### Computed minimum direct gaps of crystals of space group Fm-3m

The following minimum direct gaps of 6 crystals of space group Fm-3m were calculated with VASP 6.6.1 at the HSE06 level. The crystal structures were relaxed beforehand with PBEsol. The formula alone fixes the mean atomic mass, so this column is not a computed result.

```
crystal,minimum direct gap (eV),mean atomic mass (u)
Ca2OsH6,4.1,30.71
Rb2NaAlF6,9.3,33.49
Ca2TiSnO6,4.9,34.27
Cs2AgAsCl6,3.2,66.13
Cs2KBiCl6,5.0,72.66
Cs2ScTlCl6,4.5,72.79
```

- The minimum direct gap ranges from 3.2 eV for Cs2AgAsCl6 to 9.3 eV for Rb2NaAlF6.
- No clear link between minimum direct gap and mean atomic mass appears among these crystals.
- The 3 crystals that contain chlorine have a mean minimum direct gap of 4.2 eV, the others one of 6.1 eV.